# Table of electron affinity, ionisation energy and minimum direct gap for films with (10-10) faces

The electron affinity, ionisation energy and minimum direct gap of 9 films with (10-10) faces follow. They were calculated with GPAW 26.7.0, using PBE0@PBE. Before these calculations, the structures were relaxed with PBE.

| crystal | crystal structure | film | electron affinity (eV) | ionisation energy (eV) | minimum direct gap (eV) |
|---|---|---|---|---|---|
| GaAs(10-10) | wurtzite | 10.5 Å | 3.44 | 5.628 | 2.189 |
| CdS(10-10) | wurtzite | 18.1 Å | 4.12 | 6.995 | 2.878 |
| C(10-10) | P6_3/mmc | 13.1 Å, H-capped | 0.49 | 3.818 | 3.326 |
| AlP(10-10) | wurtzite | 6.7 Å | 3.32 | 6.598 | 3.602 |
| ZnTe(10-10) | wurtzite | 3.8 Å | 2.70 | 6.365 | 3.664 |
| ZnO(10-10) | wurtzite | 5.7 Å | 4.11 | 7.806 | 3.701 |
| ZnS(10-10) | wurtzite | 6.7 Å | 3.04 | 7.247 | 4.207 |
| AlN(10-10) | wurtzite | 8.1 Å | 2.46 | 6.922 | 4.539 |
| Ca2PbF6(10-10) | P-3m1 | 13.9 Å | 1.34 | 8.221 | 7.032 |

In most cases a larger minimum direct gap goes with a higher ionisation energy. This is a tendency, not a law. Compare ZnTe(10-10) and CdS(10-10). The minimum direct gap of ZnTe(10-10) is larger: 3.664 eV against 2.878 eV. But its ionisation energy is lower: 6.365 eV against 6.995 eV. Ca2PbF6(10-10) has the largest minimum direct gap in the table, 7.032 eV. GaAs(10-10) has the smallest minimum direct gap, 2.189 eV.